Comparison of density and lattice parameter a across crystals of the ReO3 type

Listed below are 10 crystals of the ReO3 type with their density and lattice parameter a. All values were computed with PBE using VASP.

<table>
<tr><th>crystal</th><th>density (g/cm³)</th><th>a (Å)</th></tr>
<tr><td>SnO3</td><td>4.06</td><td>4.09</td></tr>
<tr><td>NiBr3</td><td>4.16</td><td>4.92</td></tr>
<tr><td>Cs3N</td><td>2.88</td><td>6.20</td></tr>
<tr><td>Ta3N</td><td>12.48</td><td>4.20</td></tr>
<tr><td>HfSi3</td><td>3.27</td><td>5.11</td></tr>
<tr><td>Ga3C</td><td>4.36</td><td>4.38</td></tr>
<tr><td>Rb3N</td><td>2.16</td><td>5.93</td></tr>
<tr><td>SnTe3</td><td>4.25</td><td>5.81</td></tr>
<tr><td>SbS3</td><td>2.80</td><td>5.07</td></tr>
<tr><td>WO3</td><td>6.83</td><td>3.83</td></tr>
</table>

No crystal in the table exceeds the lattice parameter a of Cs3N, which is 6.20 Å. None falls below that of WO3, which is 3.83 Å. A higher density generally goes with a smaller lattice parameter a. The trend does not hold for Ga3C against SnO3. Although Ga3C has a higher density, 4.36 g/cm³ compared with 4.06 g/cm³, its lattice parameter a of 4.38 Å is larger than the 4.09 Å of SnO3. SnTe3 and SbS3 form a further exception. Although SnTe3 has a higher density (4.25 g/cm³, compared with 2.80 g/cm³ for SbS3), its lattice parameter a is larger: 5.81 Å, compared with 5.07 Å.